Crystals with the wurtzite structure: lattice parameter c, formation energy and Fermi velocity

Below are 8 crystals with the wurtzite structure with their lattice parameter c, formation energy and Fermi velocity. I computed every value in the unnamed code at the PBEsol level.

```
crystal  c (Å)  formation energy (eV/atom)  mean Fermi velocity (×10⁵ m/s)
PaN      6.522                      -1.176                           1.934
LuSe     8.234                      -1.107                           2.537
NbN      5.973                      -0.880                           3.277
ZrAs     7.795                      -0.339                           1.631
InS      8.132                      -0.298                           4.201
WP       8.142                       0.061                           4.498
GaSn     7.874                       0.165                           8.918
WC       5.973                       0.468                           3.442
```

I see a tendency for crystals with a higher Fermi velocity to have a higher formation energy too, with some exceptions. Against this tendency, the formation energy of LuSe (-1.107 eV/atom) is lower than that of ZrAs (-0.339 eV/atom), although LuSe has a higher Fermi velocity (2.537 ×10⁵ m/s against 1.631 ×10⁵ m/s). In this table GaSn reaches the highest Fermi velocity, 8.918 ×10⁵ m/s, while ZrAs has the lowest Fermi velocity, 1.631 ×10⁵ m/s.